Crystals that contain phosphorus: volume per atom and minimum direct gap

For 14 crystals that contain phosphorus we calculated the volume per atom and minimum direct gap with PBEsol in GPAW 26.7.0. The values are set out in the following table. Mean atomic masses are taken from the formulae rather than from the calculations.

| crystal | structure | volume per atom (Å³) | mean atomic mass (u) | minimum direct gap (eV) |
|---|---|---|---|---|
| Ba2PBr | R-3m | 36.21 | 96 | 1.08 |
| In3AsP2 | P3m1 | 26.16 | 80 | 0.18 |
| Al2In2SbP3 | Amm2 | 24.76 | 62 | 0.57 |
| AlGa6As5P2 | Cm | 22.29 | 63 | 0.89 |
| AlGeP | P3m1 | 21.41 | 44 | 1.01 |
| Al3Ga3As2P4 | Pmm2 | 21.35 | 47 | 1.43 |
| Al4AsP3 | Cm | 21.10 | 34 | 1.58 |
| CdP4 | P4_12_12 | 20.07 | 47 | 0.94 |
| In2BP3 | I-4m2 | 20.01 | 56 | 0.28 |
| Al6As3P2N | P3m1 | 19.89 | 39 | 0.17 |
| Al2BP3 | I-4m2 | 17.30 | 26 | 0.89 |
| InPO4 | P3_121 | 14.07 | 35 | 3.25 |
| B3AsP2 | P3m1 | 12.23 | 28 | 2.59 |
| AlBPN | P3m1 | 11.47 | 21 | 1.25 |

The data suggest that the mean atomic mass is generally higher for crystals with a larger volume per atom. AlGeP and In2BP3 are an exception: the volume per atom of AlGeP is larger (21.41 Å³ against 20.01 Å³), but its mean atomic mass of 44 u is lower than that of In2BP3 (56 u).